# Density, transverse speed of sound and elastic constant C44 of crystals of space group P-4m2 that contain arsenic, calculated values

This entry collects the density, transverse speed of sound and elastic constant C44 of 8 crystals of space group P-4m2 that contain arsenic. The values are results of PET-MAD-S 1.6 calculations performed with UPET.

```
crystal      density (g/cm³)  transverse speed of sound (km/s)  C44 (GPa)
In2AsP                   5.2                              2.28         37
Al4As3P                  3.4                              3.50         54
Al2AsP                   3.1                              3.78         57
Ga3AlAs4                 4.9                              2.88         52
Ga3AgAs2Te2              5.6                              2.09         28
AlInAs2                  4.7                              2.57         42
GaInBiAs                 6.5                              1.94         34
CdPbAs2                  6.5                              1.69         27
```

- Crystals with a higher elastic constant C44 tend, on the whole, to have a higher transverse speed of sound as well.
- The tendency does not hold for GaInBiAs and Ga3AgAs2Te2. With an elastic constant C44 of 34 GPa, GaInBiAs lies above Ga3AgAs2Te2 at 28 GPa, yet the transverse speed of sound of GaInBiAs is lower, with 1.94 km/s against 2.09 km/s.
- Averaged over the 4 crystals that contain aluminium, the elastic constant C44 amounts to 51 GPa. For the others, the average is 32 GPa.